### Elastic constant C12, transverse speed of sound and elastic constant C44 across a set of crystals that contain europium

For 10 crystals that contain europium, the table gives the elastic constant C12, transverse speed of sound and elastic constant C44 obtained from MACE-MPA-0 calculations in MACE.

```
crystal   structure  C12 (GPa)  transverse speed of sound (km/s)  C44 (GPa)
EuTlSeS         R3m      22.56                               1.4       16.7
CaEu        WC type      13.53                               1.6        7.5
EuZnS2         R-3m      59.15                               1.6       24.2
Eu2TeO         R-3m      53.65                               1.7       41.0
SrEuTeSe        R3m      19.95                               2.1       32.3
EuS       rock salt      15.19                               2.5       28.3
EuO       rock salt      54.74                               2.7       60.0
Eu3CoO4       Pm-3m      44.57                               2.8       52.6
Eu2ZnAl3       R-3m      20.44                               2.8       45.4
SrEu3O4       Pm-3m      46.92                               2.8       58.4
```

Crystals with a higher elastic constant C44 mostly have a higher transverse speed of sound as well. Compare Eu2TeO and EuS. Although the elastic constant C44 of Eu2TeO is higher (41.0 GPa against 28.3 GPa), its transverse speed of sound (1.7 km/s) is lower than the 2.5 km/s of EuS. Also at odds with the tendency are EuO and Eu3CoO4. With 60.0 GPa against 52.6 GPa, EuO has the higher elastic constant C44, while its transverse speed of sound is lower (2.7 km/s compared with 2.8 km/s for Eu3CoO4). The 3 crystals that contain sulfur have a mean transverse speed of sound of 1.8 km/s, the others one of 2.4 km/s.